Results for crystals of three elements: shear modulus, elastic constant C44, maximum zone-centre phonon frequency without LO shift and effective hole mass

Below are the shear modulus, elastic constant C44, maximum zone-centre phonon frequency without LO shift and effective hole mass of 13 crystals of three elements, all calculated with r2SCAN+rVV10 in the unnamed code.

```
crystal,structure,shear modulus (GPa),C44 (GPa),"max. phonon at Γ, no LO shift (cm⁻¹)",hole mass (mₑ)
CdPbI4,R-3m,8,5.7,139.29,1.07
WPbSe4,I4_1/a,8,5.5,303.02,0.73
CdCoSe2,P-4m2,13,14.9,204.23,0.38
SiSnS4,P-4m2,18,12.2,587.46,1.05
Ga2TeSe,P6_3mc,18,8.8,295.29,0.27
Al4Se3S,P3m1,19,8.4,471.49,0.54
TiAsCl,P3m1,21,9.7,328.13,2.55
PtSnS4,P-3m1,27,12.2,363.33,0.98
WMoS4,P-6m2,41,15.7,472.02,0.71
W3MoS8,P-6m2,42,15.9,472.60,0.71
W3MoO8,P-6m2,67,13.8,749.98,0.50
ScInO3,R-3,78,78.8,638.26,1.84
MgTiO3,R3c,93,81.9,800.50,1.88
```

Broadly speaking, a crystal with a higher elastic constant C44 also has a higher shear modulus, but the pattern is not strict. CdCoSe2 doesn't follow this. Its elastic constant C44 is higher than that of TiAsCl (14.9 GPa against 9.7 GPa), yet its shear modulus, 13 GPa, is lower than the 21 GPa of TiAsCl.